### Calculated density and effective electron mass of crystals that contain indium

The table below lists the density and effective electron mass of 8 crystals that contain indium, calculated with PBE+D3(BJ) in SIESTA 5.4.2. The mean atomic mass is not a product of the calculations. It is fixed by the chemical formula.

\begin{tabular}{lrrrr}
\hline
crystal & structure & density (g/cm³) & mean atomic mass (u) & electron mass (mₑ) \\
\hline
GaInSe2 & Pmn2\_1 & 5.163 & 85.62 & 0.08 \\
ZnIn2TeSe3 & Cm & 5.387 & 94.22 & 0.09 \\
ZnIn2Se4 & I-42m & 5.342 & 87.27 & 0.10 \\
Al2GaIn3Se4S2 & Cm & 4.555 & 70.68 & 0.15 \\
InAlN2 & Cm & 5.417 & 42.45 & 0.17 \\
Ga3InO6 & Cm & 5.901 & 42.00 & 0.20 \\
AlGaIn2O6 & P-6m2 & 6.072 & 42.23 & 0.22 \\
AlInP2 & P-4m2 & 3.680 & 50.94 & 0.31 \\
\hline
\end{tabular}

A larger effective electron mass generally goes together with a lower mean atomic mass in this table. Comparing AlInP2 with Ga3InO6 gives a counterexample. The effective electron mass is larger for AlInP2 (0.31 mₑ against 0.20 mₑ), while the mean atomic mass is higher (50.94 u against 42.00 u).

For the 4 entries that contain selenium, the effective electron mass averages 0.10 mₑ. The remaining entries average 0.23 mₑ. The effective electron mass ranges from 0.08 mₑ for GaInSe2 to 0.31 mₑ for AlInP2.